The table lists the density of states near the Fermi level, density, mean nearest-neighbour distance and Fermi velocity of 16 crystals that contain vanadium, calculated with PBEsol in ABINIT 10.8.3.

```
crystal	DOS within 0.2 eV of the Fermi level (states/eV per atom)	density (g/cm³)	mean nearest-neighbour distance (Å)	mean Fermi velocity (×10⁵ m/s)
VW3 (Fm-3m)	0.422	16.7	2.6905	7.37
TaVW2 (Pmmm)	0.882	16.1	2.7185	5.08
VW2 (Fmmm)	0.547	15.6	2.6290	6.37
VRe (CsCl type)	0.489	14.5	2.6031	5.35
VWN2 (Imm2)	0.491	11.8	2.1066	4.08
VWN2 (P-6m2)	0.471	11.8	2.1044	4.50
HfVFe2 (Heusler)	0.946	10.8	2.5758	2.60
V3W (Fm-3m)	1.352	10.3	2.6052	4.45
VRu (CsCl type)	1.549	9.6	2.5758	3.11
NbVMo2 (F-43m)	0.716	9.2	2.7034	6.40
VRuN2 (P-6m2)	0.712	8.3	2.0521	3.29
NbVN2 (P-6m2)	0.154	7.5	2.1090	2.41
ZrVCN (R3m)	0.437	6.7	2.1435	4.11
VRuSi (half-Heusler)	1.484	6.6	2.4499	2.31
VC (rock salt)	0.547	6.0	2.0624	4.77
VN (zinc blende)	1.045	5.1	1.8981	2.41
```

The mean nearest-neighbour distance ranges from 1.8981 Å for VN to 2.7185 Å for TaVW2. Density and mean nearest-neighbour distance mostly change together, with higher densities going along with larger mean nearest-neighbour distances. Compare VWN2 (Imm2) and NbVMo2. With 11.8 g/cm³, the density of VWN2 (Imm2) is higher than the 9.2 g/cm³ of NbVMo2, yet its mean nearest-neighbour distance, 2.1066 Å, is smaller than 2.7034 Å.